**A table of maximum atomic spin moments for crystals that contain copper**

We calculated the maximum atomic spin moments of 9 crystals that contain copper with PW91. The calculations used SIESTA. The table gives the results. Mean atomic masses are taken from the formula alone.

```
crystal      structure  max. spin moment of an atom (μB)  mean atomic mass (u)
CuH2SO5            P-1                             0.000                 19.74
ZnCuH4S2O10        P-1                             0.604                 19.84
MnCoCu2O4        I-4m2                             3.787                 38.12
CrCuS2             R3m                             2.900                 44.92
Cs2CuF6          Fm-3m                             0.450                 49.26
Sr2Cu3Br2O4     I4/mmm                             0.000                 53.61
FeCu            P4/mmm                             2.741                 59.70
CoCu           WC type                             1.617                 61.24
CoCu9Pt2        P4/mmm                             1.549                 85.08
```

For the 3 crystals that contain cobalt, the maximum atomic spin moment averages 2.318 μB. The remaining crystals average 1.116 μB. No clear trend connects the maximum atomic spin moment with the mean atomic mass in this set.